The following table gives maximum gap near the Fermi level and maximum atomic spin moment for 8 point defects in crystals that contain oxygen. The values were obtained with HSE06@PBE, as implemented in GPAW 26.7.0. The crystal structures were relaxed beforehand with PBEsol.

```
crystal,crystal structure,defect,max. gap near the Fermi level (eV),max. spin moment of an atom (μB)
CaSiO3,P-1,"B-doped, cell of 30 atoms",4.4,0.30
Zr2WMoO10,Cm,10% N,1.6,0.21
Y2TaNbO8,C2,"Nb interstitial, cell of 25 atoms",3.1,0.29
CaH12Br2O6,P321,"Br interstitial, cell of 43 atoms",3.2,0.35
Si2GeO6,C2,16.7% N,2.8,0.30
SnO2,rutile,"P-doped, +2% biaxial strain in the (001) plane, cell of 24 atoms",1.0,0.28
Si3GeO8,C2,"Sb-doped, cell of 24 atoms",2.8,0.19
SiGe2SnO8,C2,"Sb-doped, cell of 24 atoms",2.3,0.18
```

Crystals with a larger maximum gap near the Fermi level mostly have a larger maximum atomic spin moment as well. Sb-doped Si3GeO8 and P-doped SnO2 run against this tendency. The maximum gap near the Fermi level is 2.8 eV for Sb-doped Si3GeO8 and 1.0 eV for P-doped SnO2, but the maximum atomic spin moment of Sb-doped Si3GeO8, 0.19 μB, is smaller than that of P-doped SnO2, 0.28 μB. Among these crystals, the maximum gap near the Fermi level is largest for B-doped CaSiO3, at 4.4 eV, and smallest for P-doped SnO2, at 1.0 eV.